**Calculated mean nearest-neighbour distance, band gap and density for crystals of space group I-42m**

The table lists the mean nearest-neighbour distance, band gap and density of 10 crystals of space group I-42m, calculated with PBE+D3(BJ) in VASP 6.6.1. The column for mean atomic mass is derived from the formula alone.

<table>
<tr><th>crystal</th><th>mean nearest-neighbour distance (Å)</th><th>mean atomic mass (u)</th><th>band gap (eV)</th><th>density (g/cm³)</th></tr>
<tr><td>ZnBe3O4</td><td>1.70</td><td>19.6</td><td>4.412</td><td>4.07</td></tr>
<tr><td>Be3HgO4</td><td>1.76</td><td>36.5</td><td>1.619</td><td>6.69</td></tr>
<tr><td>AlPO4</td><td>1.61</td><td>20.3</td><td>4.753</td><td>2.77</td></tr>
<tr><td>Li2AlGaI8</td><td>2.67</td><td>93.8</td><td>0.000</td><td>4.63</td></tr>
<tr><td>Be3CdO4</td><td>1.74</td><td>25.4</td><td>3.029</td><td>4.80</td></tr>
<tr><td>Cu2WS4</td><td>2.26</td><td>62.7</td><td>1.396</td><td>5.11</td></tr>
<tr><td>ZnCdHg2I8</td><td>2.75</td><td>132.8</td><td>1.506</td><td>5.64</td></tr>
<tr><td>MgBe3O4</td><td>1.70</td><td>14.4</td><td>5.880</td><td>3.01</td></tr>
<tr><td>ZnGa2S4</td><td>2.30</td><td>47.6</td><td>2.034</td><td>3.88</td></tr>
<tr><td>Al3InP4</td><td>2.38</td><td>40.0</td><td>1.688</td><td>3.10</td></tr>
</table>

The largest mean nearest-neighbour distance belongs to ZnCdHg2I8, the smallest to AlPO4. Where the mean atomic mass is higher, the mean nearest-neighbour distance is mostly larger as well. One exception: Cu2WS4 has a higher mean atomic mass than Al3InP4 (62.7 u against 40.0 u), while its mean nearest-neighbour distance is smaller (2.26 Å against 2.38 Å).

The band gaps here come from PBE+D3(BJ), which usually underestimates them relative to measurement.